## Data for crystals of space group P-6m2 that contain ruthenium: Fermi velocity and density of states near the Fermi level

The 8 crystals of space group P-6m2 that contain ruthenium below are listed with their Fermi velocity and density of states near the Fermi level, computed by r2SCAN in VASP. The mean atomic mass is fixed by the formula and does not depend on the calculations.

```
crystal  mean Fermi velocity (×10⁵ m/s)  DOS within 0.2 eV of the Fermi level (states/eV per atom)  mean atomic mass (u)
ZrRuN2                             2.88                                                      0.629                  55.1
IrRu3                              6.23                                                      0.738                 123.9
RhRu3                              5.56                                                      0.816                 101.5
CoRu3                              4.95                                                      0.836                  90.5
Ru3Mo                              4.91                                                      0.919                  99.8
NiRu3                              4.23                                                      0.919                  90.5
NiPtRu2                            3.19                                                      1.200                 114.0
NiRu2Mo                            3.08                                                      1.295                  89.2
```

Crystals with a higher mean atomic mass tend to have a higher Fermi velocity. The trend does not hold for NiPtRu2 relative to CoRu3: mean atomic mass 114.0 u against 90.5 u, Fermi velocity 3.19 ×10⁵ m/s against 4.95 ×10⁵ m/s. The crystal with the higher mean atomic mass thus has the lower Fermi velocity.

CoRu3 and NiRu2Mo have almost the same mean atomic mass (90.5 u and 89.2 u) but clearly different Fermi velocity (4.95 ×10⁵ m/s and 3.08 ×10⁵ m/s). The Fermi velocity increases steadily down the group: CoRu3 4.95 ×10⁵ m/s, RhRu3 5.56 ×10⁵ m/s, IrRu3 6.23 ×10⁵ m/s. Of the crystals listed, IrRu3 has the highest Fermi velocity (6.23 ×10⁵ m/s) and ZrRuN2 the lowest (2.88 ×10⁵ m/s).